Crystals with the rock-salt structure: band gaps

The band gaps of 11 crystals with the rock-salt structure were calculated with PW91, using Elk 10.4.9, and are given in the table. Geometries come from an earlier relaxation with PBEsol. Mean atomic mass is not a calculated result. It follows from the formula.

<table>
<tr><th>crystal</th><th>band gap (eV)</th><th>mean atomic mass (u)</th></tr>
<tr><td>HfN</td><td>0.000</td><td>96.2</td></tr>
<tr><td>ScP</td><td>0.000</td><td>38.0</td></tr>
<tr><td>InP</td><td>0.000</td><td>72.9</td></tr>
<tr><td>BP</td><td>0.000</td><td>20.9</td></tr>
<tr><td>ScN</td><td>0.000</td><td>29.5</td></tr>
<tr><td>YN</td><td>0.172</td><td>51.5</td></tr>
<tr><td>GaN</td><td>0.571</td><td>41.9</td></tr>
<tr><td>CsH</td><td>2.289</td><td>67.0</td></tr>
<tr><td>AlN</td><td>4.638</td><td>20.5</td></tr>
<tr><td>CsF</td><td>5.601</td><td>76.0</td></tr>
<tr><td>KF</td><td>6.339</td><td>29.0</td></tr>
</table>

Sorting by mean atomic mass gives no clear trend in band gap.